# Table of density and band gap for crystals that contain oxygen

Below are calculated density and band gap for 16 crystals that contain oxygen. Method: PBEsol, program: VASP. Measured band gaps are usually larger than those calculated with PBEsol. Not all of these crystals are necessarily makeable, and these calculations can't settle that. Some exist only on paper.

```json
[
  {"crystal": "KTaO3 (Cmcm)", "density (g/cm³)": 4.49, "band gap (eV)": 4.113},
  {"crystal": "LuNbO4 (P2/c)", "density (g/cm³)": 7.87, "band gap (eV)": 3.338},
  {"crystal": "Sr3NbInO7 (I4mm)", "density (g/cm³)": 5.59, "band gap (eV)": 0.000},
  {"crystal": "Ba2LaNbO6 (C2/m)", "density (g/cm³)": 6.33, "band gap (eV)": 3.117},
  {"crystal": "Sr3GeO (Pm-3m)", "density (g/cm³)": 4.65, "band gap (eV)": 0.000},
  {"crystal": "Sr2MnFeO6 (P4/mmm)", "density (g/cm³)": 5.80, "band gap (eV)": 0.000},
  {"crystal": "Ti2SO3 (Amm2)", "density (g/cm³)": 4.02, "band gap (eV)": 0.000},
  {"crystal": "TiCrO3 (R3c)", "density (g/cm³)": 5.06, "band gap (eV)": 0.000},
  {"crystal": "TiWO4 (Pnc2)", "density (g/cm³)": 7.64, "band gap (eV)": 0.000},
  {"crystal": "Cr3MoO12 (P4mm)", "density (g/cm³)": 3.35, "band gap (eV)": 0.000},
  {"crystal": "Sr2ScVO6 (I4/m)", "density (g/cm³)": 5.05, "band gap (eV)": 1.408},
  {"crystal": "Lu2O3 (P-4m2)", "density (g/cm³)": 9.10, "band gap (eV)": 1.056},
  {"crystal": "GeO2 (I4/mmm)", "density (g/cm³)": 2.72, "band gap (eV)": 2.893},
  {"crystal": "Zr3NbO8 (P-4m2)", "density (g/cm³)": 6.29, "band gap (eV)": 0.000},
  {"crystal": "NaLaTiO4 (I4mm)", "density (g/cm³)": 5.10, "band gap (eV)": 2.192},
  {"crystal": "HfTi3O8 (Amm2)", "density (g/cm³)": 5.69, "band gap (eV)": 2.858}
]
```

Lu2O3 has the highest density in the table at 9.10 g/cm³, and GeO2 the lowest at 2.72 g/cm³. Band gap and density don't follow each other in any obvious way here. With band gap values of 2.893 eV and 2.858 eV, GeO2 and HfTi3O8 are almost level. Their density is not, at 2.72 g/cm³ for GeO2 and 5.69 g/cm³ for HfTi3O8.